## Computed distance to the site's neighbours and change in volume per atom of titanium-doped crystals that contain oxygen

For 17 titanium-doped crystals that contain oxygen, I calculated the distance to the site's neighbours and change in volume per atom with PBEsol, using the unnamed plane-wave code. The values are collected below.

| crystal | crystal structure | defect | mean distance to neighbours (Å) | change in volume (%) |
|---|---|---|---|---|
| Hf2CO | R-3m | Ti-doped, cell of 28 atoms | 2.2571 | -1.1 |
| LuGaO3 | P6_3cm | Ti-doped, cell of 30 atoms | 2.1385 | -2.1 |
| Bi2SiO5 | Cmc2_1 | Ti-doped, cell of 32 atoms | 2.1096 | -1.4 |
| LaGaO3 | Imma | Ti-doped, cell of 30 atoms | 2.0803 | -1.6 |
| HfO2 | Pca2_1 | Ti-doped, cell of 24 atoms | 2.0757 | -1.7 |
| Mg3Nb6O11 | P-3m1 | Ti-doped, cell of 40 atoms | 2.0692 | -0.8 |
| Nb2Cu3O8 | P-1 | Ti-doped, cell of 26 atoms | 1.9984 | -1.7 |
| K2TaNbO6 | Pm | Ti-doped, cell of 40 atoms | 1.9926 | -0.5 |
| BiFeO3 | R3c | Ti-doped, cell of 30 atoms | 1.9822 | 0.8 |
| ZnWO4 | P2/c | Ti-doped, cell of 24 atoms | 1.9800 | -1.0 |
| SrZrTeO6 | P312 | Ti-doped, cell of 54 atoms | 1.9753 | -1.0 |
| LiTaO3 | R3c | Ti-doped, cell of 40 atoms | 1.9688 | -0.5 |
| WO3 | P4/nmm | Ti-doped, cell of 32 atoms | 1.9014 | 0.0 |
| YVO4 | I4_1/a | Ti-doped, cell of 24 atoms | 1.8282 | 0.8 |
| SrMoO4 | I4_1/a | Ti-doped, cell of 24 atoms | 1.8236 | -0.1 |
| Na3VO4 | I-42m | Ti-doped, cell of 32 atoms | 1.8140 | 1.3 |
| LaVO4 | I4_1/amd | Ti-doped, cell of 36 atoms | 1.8098 | 0.7 |

Ti-doped LuGaO3 shows the smallest change in volume per atom (-2.1 %), and Ti-doped Na3VO4 the largest (1.3 %). The distance to the site's neighbours and the change in volume per atom broadly move in opposite directions. Crystals with a larger distance to the site's neighbours mostly have a smaller change in volume per atom. One departure from the trend: Ti-doped Hf2CO has a larger distance to the site's neighbours than Ti-doped HfO2 (2.2571 Å versus 2.0757 Å), while its change in volume per atom is larger (-1.1 % versus -1.7 %). The same departure from the tendency appears for Ti-doped BiFeO3 and Ti-doped SrMoO4. Although Ti-doped BiFeO3 has the larger distance to the site's neighbours of the two (1.9822 Å versus 1.8236 Å), its change in volume per atom is larger: 0.8 % against -0.1 %. The 3 crystals that contain vanadium have a mean change in volume per atom of 0.9 %, against -0.9 % for the others. Ti-doped SrMoO4 and Ti-doped Na3VO4 are practically equal in distance to the site's neighbours (1.8236 Å, 1.8140 Å) yet differ clearly in change in volume per atom (-0.1 %, 1.3 %).